### Computed band gaps for crystals that contain lithium

We calculated the band gaps of 7 crystals that contain lithium with AM05 as implemented in SIESTA, and the table that follows reports the values obtained. The crystal structures were taken from an earlier relaxation with PBE. The mean atomic mass listed for each crystal follows from its formula alone and does not come from the calculations.

\begin{tabular}{lrrr}
\hline
crystal & structure & band gap (eV) & mean atomic mass (u) \\
\hline
CsLiBr2 & P4/mmm & 2.90 & 74.91 \\
LiAg2 & cubic Laves & 0.00 & 74.23 \\
SrLi2Ta2S7 & I4/mmm & 0.00 & 57.32 \\
NaLiBr2 & P4/mmm & 3.03 & 47.43 \\
Li2PdO2 & Immm & 0.98 & 30.46 \\
LiNbO3 & R-3c & 2.36 & 29.57 \\
NaLiV4O8 & F-43m & 0.00 & 25.84 \\
\hline
\end{tabular}

In the present set, the band gap varies without any clear dependence on the mean atomic mass. For CsLiBr2 the mean atomic mass is 74.91 u and for LiAg2 it is 74.23 u, so the two hardly differ, yet the band gap amounts to 2.90 eV in the first case and 0.00 eV in the second.